The table summarizes rVV10 results from VASP 6.6.1 for the effective hole mass and lattice parameter a of 10 crystals of space group P3m1 that contain tellurium.

```
crystal	hole mass (mₑ)	a (Å)
Mo4Te7Se	1.39	3.5731
W4Te7Se	1.21	3.5732
Mo2TeSeS2	0.91	3.3463
ZnPbTe2	0.38	4.4311
Sc2GeSb2Te7	0.37	4.2818
Al4TeSeS2	0.31	3.8025
YGe2SbTe5	0.23	4.3556
ScGe2SbTe5	0.17	4.2906
GeBi3SbTe7	0.09	4.4469
Ge2BiSbTe5	0.08	4.3846
```

In this set the lattice parameter a and the effective hole mass pull in opposite directions: where the lattice parameter a is larger, the effective hole mass is mostly smaller. Still, there are departures from the trend, such as ZnPbTe2 and ScGe2SbTe5. Here ZnPbTe2 has the larger lattice parameter a, at 4.4311 Å against 4.2906 Å, while its effective hole mass is larger, at 0.38 mₑ against 0.17 mₑ. Taken as a group, the 4 crystals that contain selenium show a mean lattice parameter a of 3.5738 Å. For the remaining crystals the mean is 4.3651 Å. At one end of the range sits GeBi3SbTe7, with a lattice parameter a of 4.4469 Å. At the other end is Mo2TeSeS2, with 3.3463 Å. Calculations of this kind do not tell us whether all of these crystals can actually be made, and some of them exist only on paper.